In this example, 9 single layers that contain sulfur are compared. Their mean nearest-neighbour distance and work function were calculated with PBEsol, using VASP 6.6.1.

```
crystal   mean nearest-neighbour distance (Å)  work function (eV)
Zr3SnS8                                  2.56               6.482
HfNbMoS6                                 2.44               5.484
Ta2WS6                                   2.42               5.906
Ti2SeS3                                  2.41               5.605
ZrReS4                                   2.41               5.869
NbMoS4                                   2.41               6.030
NbCoS4                                   2.31               5.200
CoPS3                                    2.14               4.783
Cu4S3O                                   2.11               5.028
```

As a rule, crystals with a larger mean nearest-neighbour distance are seen to have a larger work function as well, although there are exceptions. The trend does not hold everywhere. Compared with NbMoS4, HfNbMoS6 has a larger mean nearest-neighbour distance (2.44 Å against 2.41 Å), but its work function is smaller (5.484 eV against 6.030 eV). The mean nearest-neighbour distance ranges from 2.11 Å for Cu4S3O to 2.56 Å for Zr3SnS8.